**Cohesive energies of crystals of two elements**

The table lists the cohesive energies of 6 crystals of two elements. The values were calculated with PBEsol in VASP 6.6.1. Before the calculations, all structures were relaxed with HSE06+D3. The mean atomic mass comes from the formula alone, not from the calculations.

| crystal | structure | mean atomic mass (u) | cohesive energy (eV/atom) |
|---|---|---|---|
| CS2 | P4_2/mnm | 25.4 | 4.610 |
| SiSe2 | CdI2 type | 62.0 | 4.024 |
| CO2 | rutile | 14.7 | 6.327 |
| CO2 | Cmce | 14.7 | 6.327 |
| CO2 | P4_2/mnm | 14.7 | 6.327 |
| SiS2 | CdI2 type | 30.7 | 4.537 |

The table holds 3 crystals that contain oxygen. The mean cohesive energy is 6.327 eV/atom for these and 4.390 eV/atom for the rest.